Crystals that contain hafnium: density of states near the Fermi level, formation energy, density and mean nearest-neighbour distance

Here are 13 crystals that contain hafnium, with their density of states near the Fermi level, formation energy, density and mean nearest-neighbour distance as calculated with r2SCAN using the unnamed code.

```
crystal,DOS within 0.2 eV of the Fermi level (states/eV per atom),formation energy (eV/atom),density (g/cm³),mean nearest-neighbour distance (Å)
HfTa (P-3m1),1.39,0.27,14.793,3.027
Hf2Ag (I4/mmm),0.36,-0.11,12.574,3.002
Hf3Sb2 (R-3m),0.71,-0.39,10.740,2.957
HfTiSiGe (Cmm2),0.47,-0.46,8.104,2.614
HfIrSi (P-62m),0.40,-1.13,14.118,2.558
Hf2AlC (R-3m),0.26,-0.76,9.949,2.446
Hf2AlN (R-3m),0.33,-1.10,10.523,2.415
HfCoNiSi2 (C2/m),0.62,-0.72,8.864,2.350
HfRuWC (P-6m2),0.44,-0.31,14.320,2.314
Hf4C3O (Cmmm),0.21,-1.58,12.916,2.281
HfVSiC (R3m),0.49,-0.54,8.214,2.251
Hf2WCN2 (P3m1),0.50,-0.94,14.084,2.228
Hf2TiCN2 (P-3m1),0.33,-1.65,10.969,2.225
```

HfTa tops the list for density with 14.793 g/cm³, while HfTiSiGe comes last with 8.104 g/cm³. Set side by side, the formation energies and densities in the table do not follow each other in any obvious way. On average, the density comes to 9.825 g/cm³ for the 4 crystals that contain silicon, and to 12.319 g/cm³ for the rest.